# Indium vacancies, calculated maximum gap near the Fermi level and defect formation energy

Each row gives maximum gap near the Fermi level and defect formation energy for one of 15 indium vacancies. The values come from PBEsol calculations in Quantum ESPRESSO.

| crystal | crystal structure | defect | max. gap near the Fermi level (eV) | defect formation energy (eV) |
|---|---|---|---|---|
| AlInP2 | P-4m2 | In vacancy, −1% biaxial strain in the (001) plane, cell of 31 atoms | 1.14 | 4.00 |
| Sc2InN3 | C2/m | In vacancy, cell of 35 atoms | 1.18 | 4.79 |
| Ga3InP4 | R3m | In vacancy, cell of 31 atoms | 0.86 | 3.25 |
| GaInCu2O4 | P-3m1 | In vacancy, cell of 31 atoms | 0.45 | 5.59 |
| ScAlIn2O6 | R3 | In vacancy (site 2 of 2), cell of 39 atoms | 2.57 | 8.23 |
| ScInN2 | P2/m | In vacancy (site 1 of 2), cell of 23 atoms | 1.51 | 4.88 |
| GaInO3 | P6_3/mmc | In vacancy, cell of 29 atoms | 1.60 | 9.13 |
| InCl | Cmcm | In vacancy, cell of 23 atoms | 1.14 | 0.68 |
| Al2GaInO6 | R3 | In vacancy, cell of 39 atoms | 2.98 | 7.99 |
| AlGaIn2O6 | R3 | In vacancy (site 2 of 2), cell of 39 atoms | 1.92 | 7.72 |
| ScZnInO4 | R3m | In vacancy, cell of 27 atoms | 2.20 | 8.77 |
| AlIn5P6 | Cm | In vacancy (site 2 of 5), cell of 23 atoms | 0.83 | 4.14 |
| AlInAs2 | Cm | In vacancy (site 2 of 3), cell of 23 atoms | 0.55 | 3.11 |
| Ga2InAsP2 | Cm | In vacancy, cell of 35 atoms | 0.79 | 3.84 |
| Ga2In2AsP3 | R3m | In vacancy (next to 4 P), cell of 31 atoms | 0.24 | 3.52 |

- For the In vacancy in GaInO3 the defect formation energy is 9.13 eV, the highest value here. For the In vacancy in InCl it is 0.68 eV, the lowest value.
- The maximum gap near the Fermi level and the defect formation energy tend to increase together in this table.
- The In vacancy in InCl and the In vacancy in GaInCu2O4 go against this tendency. The In vacancy in InCl has the larger maximum gap near the Fermi level of the two (1.14 eV against 0.45 eV). Yet its defect formation energy is lower: 0.68 eV against 5.59 eV.
- The In vacancy in Al2GaInO6 is another exception. It has the larger maximum gap near the Fermi level (2.98 eV against 1.60 eV for the In vacancy in GaInO3), but its defect formation energy is lower: 7.99 eV against 9.13 eV.
- Of the crystals listed, 6 contain oxygen. Their mean defect formation energy is 7.91 eV, against 3.58 eV for the others.

The energies below are for neutral defects, with atoms exchanged with the pure elements.